For 10 crystals of space group P4/mmm, the bulk modulus and density were calculated in SevenNet at the SevenNet-0 level and are listed in the table.

| crystal | bulk modulus (GPa) | density (g/cm³) |
|---|---|---|
| K4HBr3 | 13.1 | 2.35 |
| SrCa6Si | 16.7 | 2.03 |
| CdPbSe2 | 51.5 | 7.34 |
| Th2SiGeTe2 | 72.8 | 8.37 |
| NiCu2Ag | 136.1 | 9.29 |
| Al2FeRu | 144.7 | 6.81 |
| BeFeNi2 | 150.8 | 7.40 |
| MnNi | 154.1 | 7.61 |
| Al2CuIrRu2 | 205.8 | 10.37 |
| Ti2Ta2NbRu5 | 229.0 | 11.28 |

The highest bulk modulus in the table belongs to Ti2Ta2NbRu5 (229.0 GPa), the lowest to K4HBr3 (13.1 GPa). There is a general tendency for the bulk modulus to be higher in crystals where the density is higher. Th2SiGeTe2 and Al2FeRu break the pattern. Th2SiGeTe2 has the higher density, 8.37 g/cm³ to 6.81 g/cm³, but its bulk modulus is lower, 72.8 GPa to 144.7 GPa. Crystals that contain ruthenium (3 of them) average 193.2 GPa in bulk modulus, compared with 85.0 GPa for the remaining entries. Close in density (7.34 g/cm³ against 7.40 g/cm³), CdPbSe2 and BeFeNi2 still differ clearly in bulk modulus (51.5 GPa against 150.8 GPa).